# Exercise: comparing shear modulus, volume per atom, Poisson's ratio and elastic constant C13 across crystals of four elements

The values in the table are not measured but calculated: shear modulus, volume per atom, Poisson's ratio and elastic constant C13 for 8 crystals of four elements, obtained with PET-OMat-S in UPET.

| crystal | structure | shear modulus (GPa) | volume per atom (Å³) | Poisson's ratio | C13 (GPa) |
|---|---|---|---|---|---|
| Cd3HgTe2Se2 | P3m1 | 14 | 33.18 | 0.336 | 25 |
| Ti2CrAl12Mo | P4/mmm | 81 | 15.25 | 0.204 | 56 |
| Mn2Cu2AsP | P4mm | 40 | 13.07 | 0.322 | 73 |
| Fe2Ni2Ir5Si | P4/mmm | 109 | 13.05 | 0.280 | 176 |
| La2TiGaO6 | P4/mmm | 73 | 12.23 | 0.316 | 115 |
| TaVWC2 | R3m | 137 | 11.60 | 0.282 | 192 |
| LiMgCo12P8 | P-6m2 | 98 | 11.28 | 0.284 | 136 |
| Cr2W3MoN6 | R3 | 221 | 9.54 | 0.239 | 217 |

If we order the crystals by shear modulus, the elastic constant C13 mostly increases along the list as well. Not every pair follows this. Although Ti2CrAl12Mo has a higher shear modulus than Mn2Cu2AsP (81 GPa against 40 GPa), its elastic constant C13 is lower (56 GPa against 73 GPa). Of the crystals in the table, Cr2W3MoN6 has the highest elastic constant C13, 217 GPa, and Cd3HgTe2Se2 the lowest, 25 GPa.

These results do not settle whether each crystal can be made, and a few of them exist only on paper.